Computed density and volume per atom for crystals of two elements

What follows is a set of 7 crystals of two elements, with the density and volume per atom of each worked out by calculation with PBE in VASP.

| crystal | structure | density (g/cm³) | volume per atom (Å³) |
|---|---|---|---|
| Ga2As | Pn-3m | 3.73 | 31.81 |
| Si2Sn | Imma | 3.90 | 24.82 |
| As2Se | P6_3/mmc | 5.82 | 21.76 |
| Ga2S | C2/m | 4.70 | 20.22 |
| AgOs4 | Im-3m | 15.63 | 18.46 |
| Ir3Ru4 | Pm-3m | 12.99 | 17.91 |
| AlIr | rock salt | 11.30 | 16.11 |

Of all the crystals here, AgOs4 has the highest density, at 15.63 g/cm³, and Ga2As the lowest density, at 3.73 g/cm³. As a loose trend, the density is lower in those crystals whose volume per atom is larger. One pair that breaks the pattern is AgOs4 and AlIr. Although AgOs4 has a larger volume per atom (18.46 Å³, compared with 16.11 Å³ for AlIr), its density is higher (15.63 g/cm³, compared with 11.30 g/cm³). One might expect the roomier crystal to be the lighter, but AgOs4 is denser than AlIr. Its atoms weigh 174 u on average, against 110 u, and since density is mass per volume, that difference decides the matter.